# Volume per atom and minimum direct gap of crystals of three elements

For 9 crystals of three elements the calculated volume per atom and minimum direct gap are given below. The calculations used LDA and were run in VASP 6.6.1.

```
crystal   structure  volume per atom (Å³)  minimum direct gap (eV)
HfSiO4         Ima2                24.557                    4.486
K2PdC2        P-3m1                22.197                    1.379
Si3GeO8          P3                15.997                    4.593
CeOs4P12       Im-3                15.258                    0.212
YScO3           R3c                12.327                    4.523
GaPO4        P3_121                12.310                    4.787
Al3B5N8        Pmm2                10.318                    2.870
ZnGa2O4      spinel                10.088                    2.936
InHO2          Pa-3                 9.187                    1.890
```

GaPO4 has the largest minimum direct gap here, at 4.787 eV, and CeOs4P12 the smallest, at 0.212 eV. Sorting by volume per atom does not bring the minimum direct gaps into any recognisable order. Averaged over the 6 crystals that contain oxygen, the minimum direct gap is 3.869 eV. For the rest it is 1.487 eV.